# Films with (110) faces: calculated ionisation energy, electron affinity and band gap

We have now completed PBE calculations in GPAW 26.7.0 for 7 films with (110) faces, and the table below gives the resulting ionisation energy, electron affinity and band gap for each of them. The geometries entering these calculations come from an earlier relaxation with PBEsol.

<table>
<tr><th>crystal</th><th>crystal structure</th><th>film</th><th>ionisation energy (eV)</th><th>electron affinity (eV)</th><th>band gap (eV)</th></tr>
<tr><td>In2Ge2O7(110)</td><td>C2/m</td><td>5.2 Å</td><td>7.3</td><td>5.6</td><td>1.649</td></tr>
<tr><td>LiF(110)</td><td>rock salt</td><td>9.9 Å</td><td>7.1</td><td>1.0</td><td>6.099</td></tr>
<tr><td>MgCdSe2(110)</td><td>I-42d</td><td>17.0 Å</td><td>6.0</td><td>4.2</td><td>1.843</td></tr>
<tr><td>PtI2(110)</td><td>P2_1/c</td><td>10.3 Å</td><td>5.3</td><td>4.7</td><td>0.595</td></tr>
<tr><td>ZnTe(110)</td><td>zinc blende</td><td>19.3 Å</td><td>5.1</td><td>3.4</td><td>1.652</td></tr>
<tr><td>HgTe(110)</td><td>–</td><td>12 Å, Te at the surface</td><td>4.7</td><td>4.3</td><td>0.456</td></tr>
<tr><td>C(110)</td><td>diamond</td><td>3.8 Å, H-capped</td><td>3.9</td><td>1.1</td><td>2.744</td></tr>
</table>

The table suggests that a larger band gap goes, more often than not, with a smaller electron affinity. This tendency does not hold everywhere. In2Ge2O7(110) has a larger band gap than HgTe(110) (1.649 eV against 0.456 eV), yet its electron affinity of 5.6 eV is larger than the 4.3 eV of HgTe(110). Although the band gap of In2Ge2O7(110) (1.649 eV) is very close to that of ZnTe(110) (1.652 eV), the two differ clearly in electron affinity, with 5.6 eV against 3.4 eV. Among these crystals, LiF(110) has the largest band gap, at 6.099 eV, while HgTe(110) has the smallest, at 0.456 eV.